All values below come from PET-OMat-S+D3(BJ) calculations in UPET and give the isotopically pure lattice thermal conductivity at 300 K and estimated Vickers hardness of 8 crystals that contain arsenic.

| crystal | structure | lattice thermal conductivity at 300 K, single isotopes (W/(m K)) | estimated Vickers hardness (GPa) |
|---|---|---|---|
| Al5InAs6 | C222 | 23 | 5.6 |
| Ga5InAs6 | P3m1 | 14 | 5.2 |
| Al7Sb3As4 | R3m | 22 | 5.0 |
| Ga7Sb3As4 | R3m | 13 | 4.9 |
| Al2Ga4Sb3As3 | P3m1 | 17 | 4.9 |
| AlInAs2 | P-4m2 | 20 | 4.6 |
| Ga4In2Sb3As3 | P3m1 | 12 | 4.2 |
| In7Sb3As4 | R3m | 5 | 2.9 |

A higher isotopically pure lattice thermal conductivity at 300 K mostly goes with a higher estimated Vickers hardness. Compare AlInAs2 with Ga5InAs6: the isotopically pure lattice thermal conductivity at 300 K of AlInAs2 is higher at 20 W/(m K) (against 14 W/(m K)), but its estimated Vickers hardness of 4.6 GPa is lower than the 5.2 GPa of Ga5InAs6. Of all entries, In7Sb3As4 shows the lowest estimated Vickers hardness, 2.9 GPa, and Al5InAs6 the highest estimated Vickers hardness, 5.6 GPa.